Surface energy, density of states near the Fermi level and work function for films with (110) faces

Below are 9 films with (110) faces with their surface energy, density of states near the Fermi level and work function. All values come from r2SCAN calculations run in the unnamed plane-wave code.

\begin{tabular}{lrrrrr}
\hline
crystal & crystal structure & film & surface energy (J/m²) & DOS within 0.2 eV of the Fermi level (states/eV per atom) & work function (eV) \\
\hline
Li(110) & bcc & 12.1 Å & 0.485 & 0.5 & 3.224 \\
LaAs(110) & rock salt & 19.7 Å & 1.217 & 0.1 & 3.388 \\
Ti2ZnSn(110) & Pmmm & 9.5 Å & 1.324 & 1.0 & 4.241 \\
TiNbC2(110) & P4/mmm & 8.8 Å & 1.551 & 0.2 & 3.797 \\
TiTaC2(110) & P4/mmm & 6.6 Å & 1.681 & 0.3 & 3.614 \\
TiAlCu2(110) & Heusler & 4.2 Å & 1.919 & 0.8 & 4.349 \\
AlRh(110) & CsCl type & 12.7 Å & 1.993 & 0.3 & 4.950 \\
TiCu(110) & P4/nmm & 8.8 Å & 2.007 & 0.7 & 4.439 \\
TiTa3(110) & Fm-3m & 9.3 Å & 2.353 & 1.5 & 4.767 \\
\hline
\end{tabular}

Sorting by surface energy roughly sorts by work function too: a higher surface energy mostly goes with a larger work function. The tendency does not hold for TiTaC2(110) and Ti2ZnSn(110). With a surface energy of 1.681 J/m² against 1.324 J/m², TiTaC2(110) still has a work function of 3.614 eV, which is smaller than the 4.241 eV of Ti2ZnSn(110). The work function is largest for AlRh(110) and smallest for Li(110), with values of 4.950 eV and 3.224 eV.